Crystals of space group P2_13 and their electronic permittivity and density

We have now calculated the electronic permittivity and density for 7 crystals of space group P2_13, using PBEsol in VASP, and the results are collected in the table.

| crystal | electronic relative permittivity | density (g/cm³) |
|---|---|---|
| ZrSO | 7.889 | 5.05 |
| HfSO | 7.295 | 8.44 |
| NaIO3 | 3.565 | 4.22 |
| NaBrO3 | 2.906 | 3.37 |
| NaO3F | 2.664 | 2.50 |
| NaClO3 | 2.428 | 2.51 |
| SiO2 | 2.213 | 2.16 |

None of the other crystals reaches the density of HfSO, which is 8.44 g/cm³, and none goes below that of SiO2, which is 2.16 g/cm³. On the whole, the electronic permittivity follows the density upward, although some crystals may not fit the trend. HfSO and ZrSO go against this. The density of HfSO is higher (8.44 g/cm³ versus 5.05 g/cm³), but its electronic permittivity, 7.295, is lower than the 7.889 of ZrSO.